This table covers 10 crystals of space group Imm2. For each crystal it gives the band gap, minimum optical phonon frequency and maximum zone-centre phonon frequency without LO shift. The values come from calculations with PBEsol in GPAW 26.7.0.

```json
[
  {"crystal": "AlCuPt", "band gap (eV)": 0.0, "min. optical phonon at Γ (cm⁻¹)": 123.4, "max. phonon at Γ, no LO shift (cm⁻¹)": 286.14},
  {"crystal": "TaNbAs2", "band gap (eV)": 0.0, "min. optical phonon at Γ (cm⁻¹)": 133.9, "max. phonon at Γ, no LO shift (cm⁻¹)": 275.66},
  {"crystal": "In3Sb2P", "band gap (eV)": 0.0, "min. optical phonon at Γ (cm⁻¹)": 40.6, "max. phonon at Γ, no LO shift (cm⁻¹)": 301.47},
  {"crystal": "Si3Ge", "band gap (eV)": 0.3, "min. optical phonon at Γ (cm⁻¹)": 70.7, "max. phonon at Γ, no LO shift (cm⁻¹)": 490.23},
  {"crystal": "MnCd2S3", "band gap (eV)": 0.4, "min. optical phonon at Γ (cm⁻¹)": 50.7, "max. phonon at Γ, no LO shift (cm⁻¹)": 306.84},
  {"crystal": "Si2Ge", "band gap (eV)": 0.4, "min. optical phonon at Γ (cm⁻¹)": 96.1, "max. phonon at Γ, no LO shift (cm⁻¹)": 481.14},
  {"crystal": "Si5Ge", "band gap (eV)": 0.4, "min. optical phonon at Γ (cm⁻¹)": 111.8, "max. phonon at Γ, no LO shift (cm⁻¹)": 500.10},
  {"crystal": "AlIn2N3", "band gap (eV)": 0.5, "min. optical phonon at Γ (cm⁻¹)": 108.5, "max. phonon at Γ, no LO shift (cm⁻¹)": 672.23},
  {"crystal": "Al4GaAs5", "band gap (eV)": 1.3, "min. optical phonon at Γ (cm⁻¹)": 66.2, "max. phonon at Γ, no LO shift (cm⁻¹)": 361.79},
  {"crystal": "LaYAl2O6", "band gap (eV)": 4.1, "min. optical phonon at Γ (cm⁻¹)": -33.9, "max. phonon at Γ, no LO shift (cm⁻¹)": 750.63}
]
```

Split the table into two groups. The 4 crystals that contain aluminium have a mean band gap of 1.5 eV. The rest have a mean of 0.2 eV. The band gap and the maximum zone-centre phonon frequency without LO shift tend to rise together. There may be exceptions. An exception is Al4GaAs5. Its band gap of 1.3 eV is larger than the 0.4 eV of Si5Ge. Its maximum zone-centre phonon frequency without LO shift of 361.79 cm⁻¹ is lower than the 500.10 cm⁻¹ of Si5Ge. Compare MnCd2S3 with Si3Ge. The band gap is 0.4 eV for MnCd2S3 and 0.3 eV for Si3Ge. MnCd2S3 thus has the larger band gap. Its maximum zone-centre phonon frequency without LO shift is nevertheless lower, with 306.84 cm⁻¹ versus 490.23 cm⁻¹. This is another exception. Check the phonon table for negative frequencies. Each one stands for an imaginary frequency. Their presence means that this form of the structure is not stable.